## Crystals of space group P4/mbm that contain carbon: lattice parameter c and formation energy

Below are 6 crystals of space group P4/mbm that contain carbon with their lattice parameter c and formation energy. The values come from calculations with PET-OMat-S, run in UPET 0.3.1. Mean atomic mass is fixed by the formula. It is not an output of the calculations.

<table>
<tr><th>crystal</th><th>c (Å)</th><th>formation energy (eV/atom)</th><th>mean atomic mass (u)</th></tr>
<tr><td>Hf3C2</td><td>3.3025</td><td>-0.35</td><td>111.9</td></tr>
<tr><td>LuB2C2</td><td>3.4401</td><td>-0.48</td><td>44.1</td></tr>
<tr><td>GdB2C2</td><td>3.6662</td><td>-0.51</td><td>40.6</td></tr>
<tr><td>CeB2C2</td><td>3.7466</td><td>-0.49</td><td>37.2</td></tr>
<tr><td>LaB2C2</td><td>3.9590</td><td>-0.49</td><td>36.9</td></tr>
<tr><td>YB2C2</td><td>3.5759</td><td>-0.50</td><td>26.9</td></tr>
</table>

The lattice parameter c and the mean atomic mass tend to move in opposite directions. A larger lattice parameter c mostly goes with a lower mean atomic mass. The tendency does not hold for CeB2C2 and YB2C2. The lattice parameter c of CeB2C2 is larger (3.7466 Å, against 3.5759 Å for YB2C2). Its mean atomic mass is higher (37.2 u, against 26.9 u). The largest value of the lattice parameter c is 3.9590 Å, for LaB2C2. The smallest is 3.3025 Å, for Hf3C2.